Listed below are 17 crystals of three elements together with their minimum direct gaps, as calculated in VASP 6.6.1 at the G0W0@HSE06 level. Before these calculations, the structures were relaxed using r2SCAN, which is not the method used for the values here. Unlike the other columns, the mean atomic mass is fixed by the formula and was not computed.

| crystal | structure | minimum direct gap (eV) | mean atomic mass (u) |
|---|---|---|---|
| ScAl3C3 | P6_3/mmc | 2.486 | 23.1 |
| MgTiO3 | R3c | 6.168 | 24.0 |
| ScGaN2 | R-3m | 4.318 | 35.7 |
| SrTiO3 | R3c | 3.999 | 36.7 |
| ZnGeO3 | R-3 | 5.489 | 37.2 |
| TeSeO6 | R-3 | 3.350 | 37.8 |
| LaAlO3 | R-3c | 5.736 | 42.8 |
| ZnSnO3 | R-3 | 4.017 | 46.4 |
| MgCd2O3 | P3m1 | 1.363 | 49.5 |
| WTeO6 | R-3 | 4.414 | 50.9 |
| WSnO5 | C2 | 4.579 | 54.6 |
| SrWO4 | I4_1/a | 7.123 | 55.9 |
| MgAl2Se4 | I-42m | 3.910 | 56.3 |
| ZrHf3O8 | Amm2 | 6.624 | 62.9 |
| ZnPbO3 | R-3 | 1.518 | 64.1 |
| NaIrS2 | P-3m1 | 2.556 | 69.8 |
| Ge3Te2Se | P-3m1 | 0.390 | 92.0 |

The largest minimum direct gap in the table belongs to SrWO4, at 7.123 eV, and the smallest to Ge3Te2Se, at 0.390 eV. In this table there is no clear relation between the minimum direct gap and the mean atomic mass. Consider ZnGeO3 5.489 eV, ZnSnO3 4.017 eV, ZnPbO3 1.518 eV. Here a single element moves down its group, and with each step the minimum direct gap becomes smaller. Of the crystals in the table, 12 contain oxygen. Their minimum direct gap averages 4.532 eV, against 2.732 eV for the others.